Each of the 13 crystals of space group Imm2 below is given with its minimum optical phonon frequency, Debye temperature and longitudinal speed of sound. These were calculated with GFN1-xTB in tblite 0.8.0.

```
crystal     min. optical phonon at Γ (cm⁻¹)  elastic Debye temperature (K)  longitudinal speed of sound (km/s)
In5As2P3                                 22                         225.84                                4.21
SiSn                                     44                         229.03                                4.52
In3AsP2                                  40                         231.51                                4.29
Ga2InAs3                                 38                         244.54                                4.14
AlIn4AsP4                                26                         259.48                                4.67
Al4GaAs5                                 53                         309.49                                4.97
Si3Ge2Sn                                 42                         324.88                                5.43
AlGaInP3                                 67                         354.71                                5.67
Al2Ga2InP5                               56                         377.03                                5.90
Al5As2P3                                 62                         409.28                                6.26
SiC                                     294                         879.96                               10.85
B5As2N3                                 186                        1023.92                               10.27
B3P2N                                   266                        1138.55                               11.86
```

The minimum optical phonon frequency is highest for SiC (294 cm⁻¹) and lowest for In5As2P3 (22 cm⁻¹). Most pairs of crystals follow one pattern. The one with the higher minimum optical phonon frequency also has the higher longitudinal speed of sound. In3AsP2 and AlIn4AsP4 go against this. The minimum optical phonon frequency of In3AsP2 is higher, 40 cm⁻¹ against 26 cm⁻¹. Yet its longitudinal speed of sound is lower, 4.29 km/s against 4.67 km/s. Not all of these crystals may be possible to make. The calculations do not show this. Some are known only on paper.